Computed elastic constant C44, lattice parameter c and density for crystals of the NiAs type

The table lists elastic constant C44, lattice parameter c and density for 9 crystals of the NiAs type, all calculated with HSE06 in the unnamed plane-wave code.

| crystal | C44 (GPa) | c (Å) | density (g/cm³) |
|---|---|---|---|
| AuSi | 10.79 | 5.47 | 10.5 |
| BaO | 21.88 | 6.59 | 6.2 |
| AuPb | 23.18 | 5.63 | 13.2 |
| AuSn | 26.48 | 5.58 | 11.4 |
| SrO | 35.07 | 6.20 | 5.1 |
| PdPb | 39.28 | 5.56 | 11.9 |
| PtPb | 40.47 | 5.51 | 15.2 |
| RhPb | 82.48 | 5.83 | 12.7 |
| IrPb | 91.39 | 5.70 | 16.0 |

On the whole, the crystals with a higher density are also those with a higher elastic constant C44, with some exceptions. AuSi runs against this: its density is higher than that of SrO (10.5 g/cm³ against 5.1 g/cm³), yet its elastic constant C44, 10.79 GPa, is lower than the 35.07 GPa of SrO. Of the crystals in the table, IrPb has the highest elastic constant C44, 91.39 GPa, and AuSi the lowest elastic constant C44, 10.79 GPa. Taking the 5 crystals that contain lead as one group, their mean elastic constant C44 is 55.36 GPa, against 23.55 GPa for the rest.